**Crystals that contain lutetium: formation energy and maximum zone-centre phonon frequency without LO shift**

Values of formation energy and maximum zone-centre phonon frequency without LO shift were computed with MACE-MPA-0 in MACE for 8 crystals that contain lutetium. They are listed below.

| crystal | formation energy (eV/atom) | max. phonon at Γ, no LO shift (cm⁻¹) |
|---|---|---|
| La2LuYO6 (P2_1/c) | -3.6828 | 589.91 |
| LaLuO3 (C2/m) | -3.6329 | 532.39 |
| La2LuAlO6 (Pm) | -3.4882 | 681.60 |
| KLuTaAlO6 (P4mm) | -3.0070 | 791.97 |
| LuGaO3 (cubic perovskite) | -2.4821 | 748.86 |
| LuNbPb2O6 (Fm-3m) | -2.3972 | 809.59 |
| LuYAu6 (R-3m) | -0.6660 | 138.30 |
| LuZnAlPd (F-43m) | -0.6339 | 213.48 |

The values show no clear connection between formation energy and maximum zone-centre phonon frequency without LO shift. The mean formation energy is -3.6013 eV/atom for the 3 crystals that contain lanthanum and -1.8372 eV/atom for all other crystals in the table.